## The effective hole mass and effective electron mass of crystals of three elements

For 11 crystals of three elements, the effective hole mass and effective electron mass were calculated with r2SCAN using VASP 6.6.1, and the results are collected in the following table.

```
crystal    structure  hole mass (mₑ)  electron mass (mₑ)
VBO4             I-4             2.5                 2.7
CaCo2S4       spinel             2.0                 0.6
Mg5ZnO6         P31m             1.3                 0.4
K3NbSe4          R3c             1.2                 1.1
Na4Br3Cl       Pm-3m             1.1                 0.3
BaTiSe3         P3m1             0.8                 0.9
ScH2F         P4/mmm             0.7                 0.9
Cd6TeS5           C2             0.3                 0.1
MgCd3Te4       P-43m             0.3                 0.1
Li12Bi3Sb      Pm-3m             0.3                 0.3
Al3Ga4As7         Cm             0.2                 0.1
```

Crystals with a larger effective hole mass tend to have a larger effective electron mass as well, although the relation is not strict. The comparison of Mg5ZnO6 with BaTiSe3 runs against this pattern. Although Mg5ZnO6 has a larger effective hole mass (1.3 mₑ versus 0.8 mₑ), its effective electron mass of 0.4 mₑ is smaller than that of BaTiSe3 (0.9 mₑ). Of all the entries, Al3Ga4As7 shows the smallest effective hole mass and VBO4 the largest, with values of 0.2 mₑ and 2.5 mₑ respectively.